Crystals that contain zirconium: volume per atom, maximum atomic spin moment and formation energy

We ran PBE calculations in VASP for 10 crystals that contain zirconium. The table shows the resulting volume per atom, maximum atomic spin moment and formation energy. The mean atomic mass is taken from the formula. It is not a result of the calculations.

| crystal | structure | mean atomic mass (u) | volume per atom (Å³) | max. spin moment of an atom (μB) | formation energy (eV/atom) |
|---|---|---|---|---|---|
| Zr2GaNi3 | P6_3/mmc | 71 | 14.68 | 0.0 | -0.518 |
| Zr2Fe3Ge | P6_3/mmc | 70 | 14.83 | 1.7 | -0.462 |
| Zr6Mn6Zn16Cu | Fm-3m | 69 | 15.97 | 3.1 | -0.115 |
| Zr2Co12As7 | P-6 | 67 | 13.06 | 1.0 | -0.412 |
| Zr3Fe3C | Fd-3m | 65 | 15.10 | 2.1 | -0.356 |
| ZrAlCo | Amm2 | 59 | 15.51 | 0.0 | -0.489 |
| Zr4Co4Si7 | I4/mmm | 53 | 14.17 | 0.0 | -0.830 |
| ZrHfCr4N6 | P3m1 | 47 | 9.97 | 2.7 | -0.830 |
| Zr3Ti3CrN7 | Cm | 41 | 10.73 | 2.5 | -1.502 |
| ZrFeC4 | I4/mmm | 33 | 8.97 | 0.6 | 0.718 |

Compare the volume per atom and mean atomic mass columns. Mostly, where the volume per atom is larger, the mean atomic mass is higher too. Compare ZrAlCo (volume per atom 15.51 Å³, mean atomic mass 59 u) with Zr2GaNi3 (volume per atom 14.68 Å³, mean atomic mass 71 u). ZrAlCo has the larger volume per atom, yet the lower mean atomic mass. Volumes from PBE are usually a little too large. So the densities are a little too low.